Films with (111) faces, calculated work function and net spin moment per atom

For 9 films with (111) faces, the table gives the work function and net spin moment per atom, as calculated with r2SCAN in VASP. The geometries used here come from a relaxation with PBE.

| crystal | crystal structure | film | work function (eV) | net moment per atom (μB) |
|---|---|---|---|---|
| FePd3(111) | Cu3Au type | 9.0 Å | 4.918 | 1.09 |
| Fe3Pt(111) | Cu3Au type | 6.5 Å | 4.878 | 2.34 |
| Fe3Pt2Os3(111) | – | 9 Å, Os at the surface | 5.571 | 1.16 |
| Fe3Pd(111) | Cu3Au type | 8.6 Å | 4.748 | 2.33 |
| Ti2In5(111) | – | 8 Å, Ti at the surface | 3.716 | 0.64 |
| La2CeSn9(111) | – | 8 Å, La at the surface | 3.861 | 0.10 |
| CeB6(111) | Pm-3m | 4.8 Å | 3.974 | 0.13 |
| Ni3Pd(111) | – | 8 Å, Ni at the surface | 4.681 | 0.73 |
| CeY2Sn9(111) | – | 8 Å, Y at the surface | 4.046 | 0.10 |

The work function tends to be larger where the net spin moment per atom is larger. Ti2In5(111) and CeY2Sn9(111) go against this. Ti2In5(111) has the larger net spin moment per atom (0.64 μB against 0.10 μB), yet its work function is smaller: 3.716 eV against 4.046 eV.